Listed are 14 crystals that contain magnesium and their band gap, formation energy and mean nearest-neighbour distance. The calculations used LDA and were carried out in CP2K.

| crystal | band gap (eV) | formation energy (eV/atom) | mean nearest-neighbour distance (Å) |
|---|---|---|---|
| MgCdTe2 (Pmc2_1) | 1.423 | -0.588 | 2.78 |
| MgZn2O3 (P6_3mc) | 1.281 | -2.007 | 1.96 |
| MgCd2Se2S (Imm2) | 1.062 | -0.805 | 2.51 |
| Y2MgP2Br2 (R3m) | 0.972 | -1.398 | 2.60 |
| Mg2Cd3O5 (Cm) | 0.529 | -1.730 | 2.03 |
| Mg2Ge2Te3Se (P4/mmm) | 0.000 | -0.486 | 2.83 |
| MgSi2GeN4 (I-4) | 0.000 | -0.945 | 1.86 |
| CaMgAl8Co2 (Cmmm) | 0.000 | -0.315 | 2.48 |
| Mg2Bi (P6/mmm) | 0.000 | 0.022 | 3.07 |
| CaMg (CsCl type) | 0.000 | -0.142 | 3.38 |
| Mg2SnPbS4 (Cmmm) | 0.000 | -0.920 | 2.74 |
| MgZnAsBr (R3m) | 0.000 | -0.536 | 2.46 |
| Y2MgNiAg (Cmmm) | 0.000 | -0.388 | 2.74 |
| LaMg3 (Fm-3m) | 0.000 | -0.157 | 3.21 |

There is a broad trend in the table. A higher formation energy tends to go with a larger mean nearest-neighbour distance, though not in every case. Compare CaMgAl8Co2 with MgCdTe2. With -0.315 eV/atom against -0.588 eV/atom, CaMgAl8Co2 has the higher formation energy. Its mean nearest-neighbour distance, however, is smaller, at 2.48 Å against 2.78 Å. At one end of the formation energy column stands Mg2Bi with 0.022 eV/atom. At the other end stands MgZn2O3 with -2.007 eV/atom.